### Calculated density, volume per atom and band gap across crystals that contain oxygen

Using PBE in VASP 6.6.1, we calculated the density, volume per atom and band gap of 11 crystals that contain oxygen, and the results are listed below. Unlike the other columns, the mean atomic mass comes straight from the formula rather than from the calculations. These calculations do not tell us whether all of these crystals can actually be made, and some of them exist only on paper.

| crystal | structure | density (g/cm³) | volume per atom (Å³) | mean atomic mass (u) | band gap (eV) |
|---|---|---|---|---|---|
| Ba6Na2BiSbO12 | R-3 | 5.963 | 17.63 | 63 | 1.888 |
| ScGaBi2O6 | R3 | 7.809 | 13.37 | 63 | 3.031 |
| Sn3PbO8 | Cmmm | 7.284 | 13.13 | 58 | 0.000 |
| Sr2LaNbO6 | P4/mmm | 5.090 | 16.41 | 50 | 0.000 |
| InFeO3 | cubic perovskite | 6.632 | 10.95 | 44 | 0.000 |
| Si3GeSn4O16 | Pmm2 | 5.815 | 10.56 | 37 | 1.705 |
| Cr2TeO6 | P4_2/mnm | 5.630 | 10.74 | 36 | 0.000 |
| Sc2Al3BiO9 | Cmmm | 5.685 | 10.20 | 35 | 1.856 |
| ZrNbSi2O8 | P1 | 2.195 | 23.22 | 31 | 0.000 |
| KInBP2HO9 | P-1 | 3.265 | 12.60 | 25 | 4.070 |
| RbNaH2O2 | Pm | 2.293 | 17.20 | 24 | 2.514 |

In this table, mean atomic mass and band gap show no clear relation to each other.